# Computed density and density of states near the Fermi level for crystals of the CsCl type

With rSCAN in GPAW 26.7.0, the density and density of states near the Fermi level were calculated for 19 crystals of the CsCl type. The table collects the results.

```json
[
  {"crystal": "AuIr", "density (g/cm³)": 20.1, "DOS within 0.2 eV of the Fermi level (states/eV per atom)": 0.92},
  {"crystal": "MnSi", "density (g/cm³)": 6.4, "DOS within 0.2 eV of the Fermi level (states/eV per atom)": 0.91},
  {"crystal": "LaAg", "density (g/cm³)": 7.4, "DOS within 0.2 eV of the Fermi level (states/eV per atom)": 0.88},
  {"crystal": "AuPt", "density (g/cm³)": 19.6, "DOS within 0.2 eV of the Fermi level (states/eV per atom)": 0.78},
  {"crystal": "ScAg", "density (g/cm³)": 6.4, "DOS within 0.2 eV of the Fermi level (states/eV per atom)": 0.72},
  {"crystal": "VMo", "density (g/cm³)": 8.5, "DOS within 0.2 eV of the Fermi level (states/eV per atom)": 0.67},
  {"crystal": "TaMo", "density (g/cm³)": 13.8, "DOS within 0.2 eV of the Fermi level (states/eV per atom)": 0.61},
  {"crystal": "NbMo", "density (g/cm³)": 9.4, "DOS within 0.2 eV of the Fermi level (states/eV per atom)": 0.56},
  {"crystal": "YCu", "density (g/cm³)": 6.1, "DOS within 0.2 eV of the Fermi level (states/eV per atom)": 0.56},
  {"crystal": "VRe", "density (g/cm³)": 14.2, "DOS within 0.2 eV of the Fermi level (states/eV per atom)": 0.45},
  {"crystal": "CuSi", "density (g/cm³)": 5.7, "DOS within 0.2 eV of the Fermi level (states/eV per atom)": 0.37},
  {"crystal": "CoSi", "density (g/cm³)": 6.8, "DOS within 0.2 eV of the Fermi level (states/eV per atom)": 0.36},
  {"crystal": "InPd", "density (g/cm³)": 10.5, "DOS within 0.2 eV of the Fermi level (states/eV per atom)": 0.32},
  {"crystal": "CdAg", "density (g/cm³)": 9.8, "DOS within 0.2 eV of the Fermi level (states/eV per atom)": 0.25},
  {"crystal": "ZnCu", "density (g/cm³)": 8.6, "DOS within 0.2 eV of the Fermi level (states/eV per atom)": 0.24},
  {"crystal": "HfRu", "density (g/cm³)": 13.8, "DOS within 0.2 eV of the Fermi level (states/eV per atom)": 0.20},
  {"crystal": "ZrOs", "density (g/cm³)": 13.4, "DOS within 0.2 eV of the Fermi level (states/eV per atom)": 0.18},
  {"crystal": "HfOs", "density (g/cm³)": 18.0, "DOS within 0.2 eV of the Fermi level (states/eV per atom)": 0.12},
  {"crystal": "ZnO", "density (g/cm³)": 7.3, "DOS within 0.2 eV of the Fermi level (states/eV per atom)": 0.04}
]
```

The highest density of states near the Fermi level in the table belongs to AuIr, at 0.92 states/eV per atom, and the lowest to ZnO, at 0.04 states/eV per atom. As far as this table goes, density does not follow density of states near the Fermi level in any clear way. A close match in density of states near the Fermi level does not mean a close match in density. AuIr has 0.92 states/eV per atom and MnSi 0.91 states/eV per atom, yet the density is 20.1 g/cm³ for the one and 6.4 g/cm³ for the other.